Values of refractive index and band gap for 15 crystals that contain oxygen. They were calculated in the unnamed code with r2SCAN+D3(BJ)-ATM. Geometries were not relaxed here. They were taken from a relaxation with r2SCAN. Mean atomic mass does not depend on the calculations. The formula fixes it.

| crystal | structure | long-wavelength refractive index | mean atomic mass (u) | band gap (eV) |
|---|---|---|---|---|
| HfSi3O8 | C222 | 1.845 | 32.56 | 5.4 |
| YScSi2O7 | C2 | 1.794 | 27.46 | 5.3 |
| SiGeO4 | C222_1 | 1.571 | 27.45 | 5.2 |
| ScGaSiGeO7 | P1 | 1.856 | 29.76 | 4.6 |
| Hf3SnO8 | P2 | 2.078 | 65.18 | 4.4 |
| Na2SeO4 | Fddd | 1.546 | 26.99 | 4.4 |
| TiSiGeSnO8 | P1 | 1.626 | 32.94 | 4.0 |
| Si2GeSnO8 | P1 | 1.609 | 31.29 | 3.9 |
| LaNbO4 | C2/m | 2.033 | 49.30 | 3.7 |
| SiGeSn2O8 | C2 | 1.688 | 38.84 | 3.4 |
| BaZnSO | Cmcm | 2.180 | 62.69 | 2.7 |
| Mg2TiGeO6 | C2/m | 2.100 | 26.51 | 2.7 |
| MgHfIn2O6 | P-3m1 | 2.086 | 52.84 | 1.9 |
| TiGeO4 | Cmmm | 2.319 | 30.75 | 1.7 |
| TiSiO4 | Cmmm | 2.269 | 23.32 | 1.5 |

For band gap, the top value is 5.4 eV, for HfSi3O8. The bottom value is 1.5 eV, for TiSiO4. The band gap mostly runs against the refractive index. A higher refractive index tends to mean a smaller band gap. Compare HfSi3O8 with Na2SeO4. HfSi3O8 has the higher refractive index (1.845 against 1.546), but its band gap is larger (5.4 eV against 4.4 eV). Hf3SnO8 and SiGeSn2O8 also break the trend. Hf3SnO8 has the higher refractive index (2.078 against 1.688), but its band gap of 4.4 eV is larger than the 3.4 eV of SiGeSn2O8. Mean band gap: 2.5 eV for the 4 crystals that contain titanium, 4.1 eV for the rest.